This table gives calculated values of the electron affinity, band gap and ionisation energy for 10 films that contain selenium. All values come from LAK calculations run in VASP 6.6.1. The crystal structures were relaxed beforehand with r2SCAN, a different method from the one used for these calculations.

| crystal | crystal structure | film | electron affinity (eV) | band gap (eV) | ionisation energy (eV) |
|---|---|---|---|---|---|
| SrSe(110) | rock salt | 11.0 Å | 2.148 | 2.1 | 4.269 |
| BeCd4Te3Se2(010) | Cm | 6.5 Å | 3.623 | 2.1 | 5.717 |
| Cd2TeSe(11-20) | P3m1 | 8.9 Å | 3.821 | 2.0 | 5.827 |
| MgCd2Te2Se(010) | Cm | 9.0 Å | 3.558 | 2.4 | 5.915 |
| PtSnSe(001) | P2_13 | 9.5 Å | 4.493 | 0.7 | 5.185 |
| Sn2TeSe(11-20) | R-3m | 8.7 Å | 3.649 | 1.0 | 4.610 |
| SnPbTeSe(100) | P4/nmm | 8.8 Å | 3.627 | 0.8 | 4.412 |
| NaInSe2(11-20) | R-3m | 4.0 Å | 3.111 | 2.8 | 5.864 |
| Cd3Te2Se(010) | Imm2 | 6.7 Å | 3.755 | 1.9 | 5.618 |
| Ge2SnTe2Se(11-20) | P3m1 | 8.4 Å | 3.940 | 0.9 | 4.869 |

Of all crystals in the table, PtSnSe(001) has the largest electron affinity (4.493 eV), and SrSe(110) has the smallest electron affinity (2.148 eV). Crystals with a larger band gap tend to have a smaller electron affinity. Cd2TeSe(11-20) and SnPbTeSe(100) go against this tendency. The band gap is 2.0 eV for Cd2TeSe(11-20) and 0.8 eV for SnPbTeSe(100), so it is larger for Cd2TeSe(11-20), but the electron affinity of Cd2TeSe(11-20) is larger: 3.821 eV compared with 3.627 eV.